### Calculated mean nearest-neighbour distance, band gap and net spin moment per atom of sheets that contain sulfur

Listed below are 7 sheets that contain sulfur with their mean nearest-neighbour distance, band gap and net spin moment per atom. All values were calculated with PBE+D3(BJ), using VASP 6.6.1.

| crystal | form | mean nearest-neighbour distance (Å) | band gap (eV) | net moment per atom (μB) |
|---|---|---|---|---|
| VMoTeS3 | single layer | 2.417 | 0.00 | 0.0 |
| VFeTe2S2 | 2 layers | 2.397 | 0.00 | 0.2 |
| CoSO | single layer | 2.023 | 0.00 | 0.3 |
| Cr2SeS2 | parallel, S over a deeper S | 2.247 | 0.00 | 0.9 |
| TiVS4 | 2 layers | 2.360 | 0.00 | 0.1 |
| NiPSeS2 | 2 layers | 2.155 | 0.00 | 0.4 |
| VS2 | parallel, S over S | 2.333 | 0.00 | 0.3 |

At the top of the range in mean nearest-neighbour distance stands VMoTeS3, with 2.417 Å. At the bottom stands CoSO, with 2.023 Å. On the whole, the net spin moment per atom is smaller where the mean nearest-neighbour distance is larger. Not every pair follows the tendency. Cr2SeS2 has a larger mean nearest-neighbour distance than CoSO (2.247 Å and 2.023 Å), but its net spin moment per atom is larger (0.9 μB and 0.3 μB).